## Crystals that contain hafnium: maximum atomic spin moments

The table below lists the maximum atomic spin moments of 8 crystals that contain hafnium, as calculated with WC in SIESTA. The crystal structures had been relaxed with PBEsol before these calculations were performed. While the other quantities are calculated, the mean atomic mass is fixed by the chemical formula.

```
crystal	mean atomic mass (u)	max. spin moment of an atom (μB)
Hf3Co3Si2Ge (P-6)	93.45	0.053
HfTi2NbO8 (C2/m)	41.26	0.231
Zr4Hf2TiNbO16 (Imm2)	46.61	0.370
Hf2TiNbO8 (Cmmm)	52.15	0.461
HfTi2VO8 (P2)	37.76	0.909
HfVO4 (Cmmm)	48.90	1.003
HfVS4 (P2_1/m)	59.61	1.069
KLaHfRuO6 (F-43m)	55.36	1.214
```

The values of the mean atomic mass and of the maximum atomic spin moment appear largely unrelated in the present selection. Of all entries, the maximum atomic spin moment is largest for KLaHfRuO6 and smallest for Hf3Co3Si2Ge, the values being 1.214 μB and 0.053 μB respectively. Averaged over the 3 crystals that contain vanadium, the maximum atomic spin moment is 0.994 μB. For the others it is 0.466 μB.